**Crystals of space group Fm-3m that contain oxygen: calculated lattice parameter a and density**

Calculations with PBEsol+U in SIESTA have given us the lattice parameter a and density of 9 crystals of space group Fm-3m that contain oxygen, which are set out in the table below. Unlike the other columns, the mean atomic mass was not calculated but taken from the formula of each crystal.

| crystal | a (Å) | density (g/cm³) | mean atomic mass (u) |
|---|---|---|---|
| SrCaTi2O6 | 7.801 | 4.5 | 31.94 |
| KLaTi2O6 | 7.828 | 5.1 | 36.97 |
| Sr2LuFeO6 | 7.949 | 6.6 | 50.20 |
| Sr2YFeO6 | 8.020 | 5.4 | 41.60 |
| Ba2NiWO6 | 8.041 | 7.8 | 61.32 |
| Ba2ZnWO6 | 8.095 | 7.8 | 61.99 |
| Ba2TiSnO6 | 8.153 | 6.6 | 53.72 |
| Ba2HfTiO6 | 8.158 | 7.3 | 59.70 |
| Ba2ZrTiO6 | 8.181 | 6.2 | 50.97 |

Looking across the table, the lattice parameter a and the mean atomic mass mostly move together, so that a larger lattice parameter a usually comes with a higher mean atomic mass. Against this trend, Ba2ZrTiO6 combines a larger lattice parameter a than Ba2NiWO6 (8.181 Å versus 8.041 Å) with a mean atomic mass that is lower (50.97 u versus 61.32 u). Ba2HfTiO6 and Ba2ZnWO6 form a further exception: Ba2HfTiO6 has the larger lattice parameter a of the two (8.158 Å against 8.095 Å), yet its mean atomic mass of 59.70 u is lower than the 61.99 u of Ba2ZnWO6. If we group together the 5 crystals that contain barium, their mean lattice parameter a comes to 8.126 Å, while the other crystals average 7.899 Å.

Whether each of these crystals can be prepared is not something the calculations can answer, and a number of them exist only on paper.